This table lists the elastic constant C33 and Young's modulus of 14 crystals that contain indium, as calculated with PBE+D4 in CP2K.

| crystal | structure | C33 (GPa) | Young's modulus (GPa) |
|---|---|---|---|
| In4TeSe2S | P3m1 | 40.9 | 37.6 |
| GaInSe2 | P-6m2 | 20.2 | 39.6 |
| In2SeS | P-6m2 | 41.5 | 43.2 |
| InSbSe3 | R3m | 40.7 | 47.5 |
| GaInS2 | P-6m2 | 49.2 | 53.9 |
| AlIn2Sb2P | P3m1 | 99.8 | 63.4 |
| In3SbP2 | P3m1 | 102.0 | 63.5 |
| In4SbAsP2 | P-4m2 | 76.7 | 65.3 |
| In3AsP2 | I-4m2 | 86.6 | 75.4 |
| InP | wurtzite | 127.8 | 79.8 |
| AlIn2AsP2 | P3m1 | 130.7 | 85.9 |
| Al2InAs3 | P3m1 | 129.9 | 89.0 |
| GaInN2 | P3m1 | 293.8 | 179.2 |
| InBPN | P3m1 | 369.6 | 190.4 |

Of all entries, InBPN has the highest elastic constant C33, at 369.6 GPa, and GaInSe2 the lowest, at 20.2 GPa. The table shows a tendency for a higher elastic constant C33 to go along with a higher Young's modulus. Not every pair follows this. For AlIn2Sb2P, the elastic constant C33 is higher than for In4SbAsP2 (99.8 GPa against 76.7 GPa), but the Young's modulus is lower (63.4 GPa against 65.3 GPa). Elastic constant C33 averages 35.8 GPa among the 4 crystals that contain selenium and 146.6 GPa among the others.